Films that contain selenium: minimum direct gap, electron affinity and ionisation energy

The minimum direct gap, electron affinity and ionisation energy of 10 films that contain selenium were calculated with GPAW 26.7.0 at the HSE06@PBE level and are collected in the table. The crystal structures had been relaxed beforehand with r2SCAN.

| crystal | crystal structure | film | minimum direct gap (eV) | electron affinity (eV) | ionisation energy (eV) |
|---|---|---|---|---|---|
| HgSe(10-10) | P3_121 | 13.5 Å | 1.786 | 4.57 | 6.3 |
| Mg2Cd2HgTeSe4(100) | C2 | 4.8 Å | 2.100 | 4.12 | 6.2 |
| ZrSeS(110) | Imma | 5.3 Å | 2.350 | 4.11 | 6.3 |
| CdPbSe2(10-10) | P6_3mc | 11.0 Å | 1.988 | 3.76 | 5.7 |
| PbSe(110) | rock salt | 8.6 Å | 1.737 | 3.38 | 5.1 |
| BeSe(110) | zinc blende | 20.1 Å | 3.655 | 3.24 | 6.4 |
| Tl3AsSe3(11-20) | R3m | 4.9 Å | 2.402 | 2.50 | 4.9 |
| CaSe(001) | rock salt | 11.8 Å | 3.366 | 2.01 | 5.4 |
| Li2Se(110) | antifluorite | 4.3 Å | 3.984 | 1.83 | 5.8 |
| BaSe(110) | rock salt | 9.3 Å | 2.886 | 1.73 | 4.5 |

In most cases a crystal with a larger electron affinity has a smaller minimum direct gap. The tendency does not hold for Mg2Cd2HgTeSe4(100) against PbSe(110): the electron affinity is larger for Mg2Cd2HgTeSe4(100) (4.12 eV against 3.38 eV), whereas its minimum direct gap is larger (2.100 eV against 1.737 eV).

The tendency also fails for BeSe(110) and BaSe(110), where BeSe(110) has the larger electron affinity, at 3.24 eV against 1.73 eV, while its minimum direct gap of 3.655 eV is larger than the 2.886 eV of BaSe(110). At the top end, HgSe(10-10) reaches an electron affinity of 4.57 eV, and at the bottom end BaSe(110) has 1.73 eV.